# Calculated density, formation energy and maximum zone-centre phonon frequency without LO shift of crystals of space group I4_1md

Density, formation energy and maximum zone-centre phonon frequency without LO shift, calculated with PBE in GPAW, for 7 crystals of space group I4_1md. Values are below.

```
crystal  density (g/cm³)  formation energy (eV/atom)  max. phonon at Γ, no LO shift (cm⁻¹)
NbP                6.438                      -1.047                                   381
NbAs               7.876                      -0.695                                   258
NbBi              10.806                       0.271                                   201
SnSiO4             5.647                      -1.966                                   828
TiSiO4             4.119                      -2.687                                   849
Ba2O3              5.470                      -2.042                                   862
TaAs              12.040                      -0.539                                   250
```

Maximum zone-centre phonon frequency without LO shift and formation energy tend to move in opposite directions here. There are exceptions. One case that does not fit: Ba2O3 against TiSiO4. The maximum zone-centre phonon frequency without LO shift of Ba2O3 is higher (862 cm⁻¹ against 849 cm⁻¹). Its formation energy is higher (-2.042 eV/atom against -2.687 eV/atom). Split the table. The 3 crystals that contain oxygen have a mean formation energy of -2.232 eV/atom. The remaining ones have -0.502 eV/atom.